Computed Young's modulus, elastic constant C12 and mean nearest-neighbour distance for crystals of space group R-3 that contain oxygen

We calculated the Young's modulus, elastic constant C12 and mean nearest-neighbour distance of 9 crystals of space group R-3 that contain oxygen with PBE as implemented in VASP 6.6.1, and the table that follows reports the values obtained.

```
crystal    Young's modulus (GPa)  C12 (GPa)  mean nearest-neighbour distance (Å)
LaScB2O6                  130.99      109.0                               1.5702
ZnSiO3                    160.42      146.6                               1.8341
Al3GaO6                   277.90      130.8                               1.8820
SiSn3O8                   276.45      157.9                               1.9225
ZnGeO3                    128.51      142.2                               1.9256
ZnSnO3                     94.96      130.1                               2.0584
CaSnBi2O6                 108.64       58.9                               2.1816
SnPbBi2O6                  80.76       62.5                               2.1988
La2SnPbO6                 104.25       90.8                               2.2069
```

As a rule, though not without exceptions, the crystals with a higher elastic constant C12 are also those with a higher Young's modulus. One pair that departs from this trend is ZnSiO3 and Al3GaO6. Although the elastic constant C12 of ZnSiO3 is higher (146.6 GPa compared with 130.8 GPa), its Young's modulus of 160.42 GPa is lower than the 277.90 GPa found for Al3GaO6. The mean elastic constant C12 amounts to 139.6 GPa among the 3 crystals that contain zinc and to 101.7 GPa among the remaining ones.